For 8 crystals that contain chlorine, band gaps were computed with HSE06, using Quantum ESPRESSO 7.5, and are collected below. For the structures, a prior PBE relaxation was used. The column for mean atomic mass is fixed by each formula and was not calculated.

| crystal | structure | mean atomic mass (u) | band gap (eV) |
|---|---|---|---|
| KCl | CsCl type | 37.27 | 6.2 |
| CsClO4 | F-43m | 38.73 | 7.1 |
| RbKCl2 | P4/mmm | 48.87 | 6.1 |
| KClO4 | F-43m | 23.09 | 6.9 |
| RbCl | CsCl type | 60.46 | 6.1 |
| ScAlBr4Cl2 | P-1 | 57.81 | 3.3 |
| Ag3BrCl2 | P-6m2 | 79.07 | 2.1 |
| K3BrCl2 | P-6m2 | 44.68 | 5.5 |

At the top of the range sits CsClO4, with a band gap of 7.1 eV. Ag3BrCl2 is at the bottom with 2.1 eV. Set side by side, band gap and mean atomic mass mostly run against each other, a larger band gap going with a lower mean atomic mass. Not every pair follows the tendency. The band gap of RbCl is larger than that of K3BrCl2 (6.1 eV versus 5.5 eV), while its mean atomic mass of 60.46 u is higher than the 44.68 u of K3BrCl2. A pair worth recording: KCl and RbCl, nearly matched in band gap (6.2 eV, 6.1 eV) but clearly apart in mean atomic mass (37.27 u, 60.46 u).